## Hydrogen interstitials: maximum shift of a host atom, defect formation energy and maximum gap near the Fermi level

The maximum shift of a host atom, defect formation energy and maximum gap near the Fermi level given here for 6 hydrogen interstitials are calculated values, obtained with r2SCAN+D3(BJ) in the unnamed plane-wave code.

<table>
<tr><th>crystal</th><th>crystal structure</th><th>defect</th><th>max. shift of a host atom (Å)</th><th>defect formation energy (eV)</th><th>max. gap near the Fermi level (eV)</th></tr>
<tr><td>AlGaO3</td><td>R32</td><td>H interstitial, cell of 41 atoms</td><td>0.23</td><td>4.1</td><td>4.894</td></tr>
<tr><td>LiHO</td><td>P4/nmm</td><td>H interstitial, cell of 49 atoms</td><td>1.79</td><td>2.9</td><td>4.486</td></tr>
<tr><td>AlBN2</td><td>Pmc2_1</td><td>H interstitial, cell of 65 atoms</td><td>0.70</td><td>3.4</td><td>2.755</td></tr>
<tr><td>GaN</td><td>wurtzite</td><td>H interstitial, +2% biaxial strain in the (0001) plane, cell of 37 atoms</td><td>0.66</td><td>3.0</td><td>2.136</td></tr>
<tr><td>SiGe3Sn2N8</td><td>R3m</td><td>H interstitial, cell of 29 atoms</td><td>0.36</td><td>1.7</td><td>1.974</td></tr>
<tr><td>Cu3AgO2</td><td>R-3m</td><td>H interstitial, cell of 25 atoms</td><td>0.41</td><td>1.0</td><td>0.754</td></tr>
</table>

The maximum gap near the Fermi level ranges from 0.754 eV for the H interstitial in Cu3AgO2 to 4.894 eV for the H interstitial in AlGaO3. Crystals with a larger maximum gap near the Fermi level tend to have a higher defect formation energy as well. An exception is formed by the H interstitial in LiHO and the H interstitial in AlBN2: the H interstitial in LiHO has the larger maximum gap near the Fermi level (4.486 eV against 2.755 eV), yet its defect formation energy is lower (2.9 eV against 3.4 eV).

The defects are neutral, and their energies refer to atoms exchanged with the pure elements.